## Density, formation energy and mean nearest-neighbour distance of crystals of four elements

Here we give the density, formation energy and mean nearest-neighbour distance of 9 crystals of four elements. The values come from PBEsol calculations in Quantum ESPRESSO 7.5. Unlike the other columns, the mean atomic mass follows directly from the formula.

| crystal | density (g/cm³) | mean atomic mass (u) | formation energy (eV/atom) | mean nearest-neighbour distance (Å) |
|---|---|---|---|---|
| La4SeSO4 (P2/m) | 6.15 | 73.1 | -3.1851 | 2.52 |
| Li2BiSbO6 (R3) | 6.14 | 44.1 | -1.4588 | 2.04 |
| Cs2Pb2Br5Cl (Fmm2) | 4.85 | 111.5 | -1.4565 | 3.04 |
| Al6GaBN8 (Pm) | 3.68 | 22.2 | -1.2458 | 1.81 |
| ZnIn4CdS8 (F-43m) | 4.82 | 63.8 | -0.6483 | 2.49 |
| NaZnHI2 (Pmmm) | 4.81 | 68.6 | -0.5912 | 2.56 |
| HfTiZnPd (P4mm) | 10.16 | 99.5 | -0.3890 | 2.73 |
| Al2InAsP4 (P3m1) | 3.47 | 46.0 | -0.2036 | 2.39 |
| MgAlHC (P4/mmm) | 2.70 | 16.1 | 0.1029 | 2.14 |

As a rule, the density is higher where the mean atomic mass is higher. The rule does not always hold. Li2BiSbO6 and NaZnHI2 are a counterexample. With 68.6 u against 44.1 u, NaZnHI2 has the higher mean atomic mass. But its density is lower: 4.81 g/cm³, against 6.14 g/cm³ for Li2BiSbO6. Density equals mean atomic mass divided by volume per atom. For NaZnHI2 the mean atomic mass is larger than for Li2BiSbO6. But the volume per atom is larger too, 23.7 Å³ against 11.9 Å³. The volume wins, and NaZnHI2 is less dense. The density ranges from 2.70 g/cm³ for MgAlHC to 10.16 g/cm³ for HfTiZnPd. The mean density is 3.28 g/cm³ for the 3 crystals that contain aluminium, and 6.16 g/cm³ for the rest. A calculated result does not mean the crystal can be made. Some of the crystals here are known only on paper.